## Point defects in crystals that contain cadmium: gap between filled and empty levels and defect formation energy

Each row holds one of 10 point defects in crystals that contain cadmium, with its gap between filled and empty levels and defect formation energy as calculated by r2SCAN in GPAW 26.7.0.

| crystal | crystal structure | defect | gap between filled and empty levels (eV) | defect formation energy (eV) |
|---|---|---|---|---|
| AlInCdTe4 | I-4 | Al-on-In antisite, cell of 35 atoms | 1.887 | -0.214 |
| Cd5Se4S | Imm2 | S-on-Se antisite (site 2 of 2), cell of 30 atoms | 1.080 | -0.097 |
| ZnCd2HgTe4 | P3m1 | Hg-on-Cd antisite (site 2 of 2), cell of 32 atoms | 0.616 | 0.697 |
| Cd4HgTe3Se2 | Imm2 | Hg-on-Cd antisite (site 2 of 4), cell of 30 atoms | 0.507 | 0.817 |
| NaCdSb | Pnma | Na vacancy, cell of 23 atoms | 0.000 | 1.560 |
| Cd5Te4S | R3m | Cd vacancy (site 2 of 5), cell of 29 atoms | 0.000 | 3.183 |
| ZnCd3S4 | Cm | S-on-Cd antisite (site 2 of 3), cell of 32 atoms | 1.386 | 3.330 |
| Cd6Te2Se3S | P3m1 | Se-on-Cd antisite (site 1 of 6), cell of 36 atoms | 0.457 | 3.692 |
| ZnAl4CdO8 | F-43m | O vacancy (next to 3 Al and 1 Zn), cell of 27 atoms | 2.481 | 6.256 |
| Mg4ZnCdO6 | P2/m | O vacancy (site 3 of 4), cell of 23 atoms | 0.731 | 7.195 |

Across these crystals, the gap between filled and empty levels and the defect formation energy do not relate in any obvious pattern.